Table of crystals that contain phosphorus with computed formation energy and mean nearest-neighbour distance

Here we have 9 crystals that contain phosphorus. Their formation energy and mean nearest-neighbour distance were computed with PBE+D3(BJ), using Quantum ESPRESSO 7.5. The mean atomic mass simply comes from the formula and is not an output of the calculations.

```
crystal              mean atomic mass (u)  formation energy (eV/atom)  mean nearest-neighbour distance (Å)
GaB3PN3 (Pmm2)                       21.9                       -0.35                               1.5523
InB3P2N2 (Pmm2)                      29.7                        0.26                               1.6487
Al4B4AsP3N4 (P-6m2)                  23.4                       -0.38                               1.8300
AlGa2B3P3N3 (P-62m)                  27.8                       -0.20                               1.8305
Al3B3Sb2PN3 (P-62m)                  35.8                        0.02                               1.8903
Zn2PBr (P3m1)                        60.4                       -0.42                               2.3616
AlIn2As2P (I-4m2)                    72.9                       -0.25                               2.5125
Cd2PCl (P3m1)                        72.8                       -0.34                               2.5459
Cd2AsPTe6 (Cm)                      109.6                        0.01                               2.5946
```

If you compare crystals two at a time, the one with the higher mean atomic mass mostly also has the larger mean nearest-neighbour distance. The tendency does not hold for InB3P2N2 compared with Al4B4AsP3N4. Although the mean atomic mass of InB3P2N2 is higher, at 29.7 u against 23.4 u, its mean nearest-neighbour distance of 1.6487 Å is smaller than the 1.8300 Å of Al4B4AsP3N4. Looking at the mean nearest-neighbour distance, Cd2AsPTe6 sits at the top with 2.5946 Å, while GaB3PN3 is at the bottom with 1.5523 Å.